Effective hole mass and minimum direct gap for a set of crystals of two elements

The following values of effective hole mass and minimum direct gap were calculated for 10 crystals of two elements with WC, using Elk 10.4.9. The crystal structures had been relaxed beforehand with PBEsol. The column of mean atomic mass follows from composition alone.

| crystal | hole mass (mₑ) | minimum direct gap (eV) | mean atomic mass (u) |
|---|---|---|---|
| ZrO2 (fluorite) | 0.70 | 3.8 | 41.1 |
| Li2Se (antifluorite) | 0.56 | 3.3 | 31.0 |
| SrTe (rock salt) | 0.33 | 2.3 | 107.6 |
| Li3P (P6_3/mmc) | 0.65 | 2.1 | 12.9 |
| AlAs (zinc blende) | 0.23 | 1.9 | 51.0 |
| TiO2 (fluorite) | 0.57 | 1.8 | 26.6 |
| SiSn (zinc blende) | 0.08 | 0.6 | 73.4 |
| InP (zinc blende) | 0.10 | 0.5 | 72.9 |
| CdSe (zinc blende) | 0.12 | 0.4 | 95.7 |
| SiGe (wurtzite) | 0.17 | 0.4 | 50.4 |

Of the crystals listed, ZrO2 has the largest effective hole mass (0.70 mₑ) and SiSn the smallest effective hole mass (0.08 mₑ). The minimum direct gap and the effective hole mass generally rise together across the table. The tendency does not hold for SiSn and SiGe. Although SiSn has the larger minimum direct gap, 0.6 eV compared with 0.4 eV, its effective hole mass of 0.08 mₑ is smaller than the 0.17 mₑ of SiGe. Likewise, Li2Se has a larger minimum direct gap than Li3P (3.3 eV and 2.1 eV, respectively), while the effective hole mass of Li2Se (0.56 mₑ) is smaller than that of Li3P (0.65 mₑ).